**Mean nearest-neighbour distance, Young's modulus, bulk modulus and Debye temperature of crystals that contain phosphorus**

The table holds calculated mean nearest-neighbour distance, Young's modulus, bulk modulus and Debye temperature for 10 crystals that contain phosphorus. The method was PET-OMat-S+D3(BJ), and the program was UPET.

```
crystal            mean nearest-neighbour distance (Å)  Young's modulus (GPa)  bulk modulus (GPa)  elastic Debye temperature (K)
BP (R-3m)                                       1.8520                    354                 162                        1038.31
Al4P3N (Amm2)                                   2.1398                    127                  97                         563.50
YPS4 (I-4)                                      2.1677                     42                  29                         273.35
Mg2SiPbP4 (I-4)                                 2.3599                     74                  65                         323.96
Al5AsP4 (Imm2)                                  2.3683                    114                  85                         494.16
Cd2GeSnP4 (P1)                                  2.3986                     75                  64                         285.81
Al6SbAs3P2 (Cm)                                 2.4200                     98                  74                         389.57
Al3In3As5P (P3m1)                               2.4888                     79                  64                         293.69
Cd2Sn2AsP3 (C2)                                 2.5425                     73                  59                         266.11
In4SbAsP2 (Amm2)                                2.6099                     65                  53                         239.09
```

The mean nearest-neighbour distance ranges from 1.8520 Å for BP to 2.6099 Å for In4SbAsP2. Crystals with a higher Debye temperature mostly have a smaller mean nearest-neighbour distance. The trend has exceptions. One is Al6SbAs3P2. Its Debye temperature is 389.57 K, above the 273.35 K of YPS4. But its mean nearest-neighbour distance, 2.4200 Å, is larger than the 2.1677 Å of YPS4.